### Longitudinal speed of sound and Young's modulus of crystals of space group R3m

Here are 9 crystals of space group R3m. For each I give the longitudinal speed of sound and Young's modulus as I calculated them at the PET-OMAD-S level with UPET 0.3.1.

| crystal | longitudinal speed of sound (km/s) | Young's modulus (GPa) |
|---|---|---|
| Ge7Pb3 | 3.32 | 52.41 |
| B5As2PN2 | 8.29 | 225.26 |
| Ge4PbTe2Se3 | 2.86 | 31.52 |
| CdHgTeSe | 2.98 | 33.12 |
| Y2ScInN4 | 7.00 | 251.65 |
| Ga3In2As4P | 4.42 | 80.20 |
| MgZnO2 | 6.62 | 115.58 |
| InBSbN | 4.90 | 112.17 |
| In4SbP3 | 4.10 | 59.39 |

I get the highest Young's modulus for Y2ScInN4 (251.65 GPa) and the lowest Young's modulus for Ge4PbTe2Se3 (31.52 GPa). Where the longitudinal speed of sound is higher, the Young's modulus is mostly higher as well. An exception I noticed is B5As2PN2: its longitudinal speed of sound of 8.29 km/s is above the 7.00 km/s of Y2ScInN4, but its Young's modulus, 225.26 GPa, is lower than the 251.65 GPa I get for Y2ScInN4. Split by whether they contain nitrogen, the crystals give mean Young's moduli of 196.36 GPa (those 3) and 62.04 GPa (the rest).